We calculated the effective electron mass and band gap of 12 crystals of space group R-3m that contain chlorine with PBE, using VASP 6.6.1. The results are given in the table.

```
crystal      electron mass (mₑ)  band gap (eV)
LiAgCl2                   0.391          2.487
CsNaCl2                   0.414          4.595
Mg8As4Br3Cl               0.284          0.653
CuBiCl4                   1.010          0.755
PtPbCl6                   0.729          1.478
SrMgCl4                   0.406          3.777
NaInCl4                   0.450          1.639
Na3Ag2Cl5                 0.393          2.647
BaPbCl2F2                 1.003          3.572
LiCuCl2                   0.385          1.768
Mg8As4BrCl3               0.162          0.703
Mn2PCl                    0.806          0.833
```

The band gap shows no clear trend with the effective electron mass. At 1.010 mₑ, the effective electron mass of CuBiCl4 is the largest in the set. The effective electron mass of Mg8As4BrCl3 is the smallest, at 0.162 mₑ. Although CuBiCl4 and BaPbCl2F2 have similar effective electron masses, 1.010 mₑ and 1.003 mₑ, their band gaps of 0.755 eV and 3.572 eV are clearly different.